Data set on crystals that contain titanium: maximum atomic spin moment and degree of spin polarisation near the Fermi level

This section reports the maximum atomic spin moment and degree of spin polarisation near the Fermi level of 12 crystals that contain titanium. The values were calculated with VASP 6.6.1, using r2SCAN+rVV10. These calculations start from structures relaxed with a different method, PBEsol. Mean atomic masses were derived from the formulas and are not outputs of the calculations.

```
crystal             mean atomic mass (u)  max. spin moment of an atom (μB)  degree of spin polarisation (%)
TiNbO4 (P-4m2)                     34.13                               0.5                             97.9
Ca2TiRuO6 (P4/mmm)                 32.51                               0.7                             91.4
TiIn3O6 (R3)                       48.83                               0.5                             74.7
TiTaO4 (Cmmm)                      48.80                               0.5                             72.8
NaTiO2 (R-3m)                      25.71                               0.5                             72.8
BaTi3O6 (P4/mmm)                   37.69                               1.6                             57.1
TiAlBi2O6 (Amm2)                   58.88                               0.5                             50.7
Ti3Co2Cu2 (I4/mmm)                 55.51                               1.2                             29.2
HfTiN2 (P-6m2)                     63.59                               0.6                             24.0
TiFePd6 (P4/mmm)                   92.78                               3.6                             20.9
Ti2CrCN2 (P-3m1)                   31.29                               2.6                             12.1
HfTi2CrN4 (Cmmm)                   47.78                               2.3                              4.4
```

- Of the crystals listed, TiNbO4 has the highest degree of spin polarisation near the Fermi level, 97.9 %, and HfTi2CrN4 has the lowest degree of spin polarisation near the Fermi level, 4.4 %.
- An inverse relation between degree of spin polarisation near the Fermi level and maximum atomic spin moment is observed: a higher degree of spin polarisation near the Fermi level mostly goes with a smaller maximum atomic spin moment.
- A counterexample is Ca2TiRuO6, whose degree of spin polarisation near the Fermi level (91.4 %) is higher than that of TiAlBi2O6 (50.7 %) but whose maximum atomic spin moment (0.7 μB) is larger than the value for TiAlBi2O6 (0.5 μB).
- Separating the 7 crystals that contain oxygen from the others gives mean degrees of spin polarisation near the Fermi level of 73.9 % and 18.1 %, respectively.